For 12 crystals of three elements I calculated the minimum direct gap and effective electron mass with LDA, using Quantum ESPRESSO 7.5, and the following table sets out the results. For the structures I relied on a prior relaxation with PBEsol, a separate method from the one behind these numbers. Unlike the other values, the mean atomic mass follows from the chemical formula and not from the calculations.

```
crystal           minimum direct gap (eV)  mean atomic mass (u)  electron mass (mₑ)
Ba2IN (R-3m)                         0.98                103.89                 0.5
CsSb2Se4 (P-1)                       1.17                 98.90                 0.5
Zn3Te2Se (I-4m2)                     0.91                 88.39                 0.1
ZnCdSe2 (P3m1)                       0.48                 83.93                 0.1
YTaO4 (P2_1)                         3.26                 55.64                 1.4
AlIn3N4 (P-43m)                      0.59                 53.43                 0.1
YGaN2 (P-4m2)                        1.76                 46.66                 0.2
CaCdO2 (P-3m1)                       1.39                 46.12                 0.3
Sc2GaN3 (P-3m1)                      1.92                 33.61                 0.4
ScAlO3 (R3m)                         4.39                 23.99                 1.5
SiP2O7 (P6_3/m)                      6.00                 20.20                 0.5
LiAlC (P6_3/mmc)                     2.22                 15.31                 0.3
```

- I find the largest minimum direct gap for SiP2O7, at 6.00 eV, and the smallest for ZnCdSe2, at 0.48 eV.
- As a rough rule, the larger the minimum direct gap, the larger the effective electron mass, with some exceptions.
- Compare LiAlC and Ba2IN. The minimum direct gap is 2.22 eV for LiAlC and 0.98 eV for Ba2IN, the effective electron mass 0.3 mₑ and 0.5 mₑ. Here the crystal with the larger minimum direct gap has the smaller effective electron mass, contrary to the trend.
- The mean minimum direct gap is 3.76 eV for the 4 crystals that contain oxygen and 1.25 eV for all others.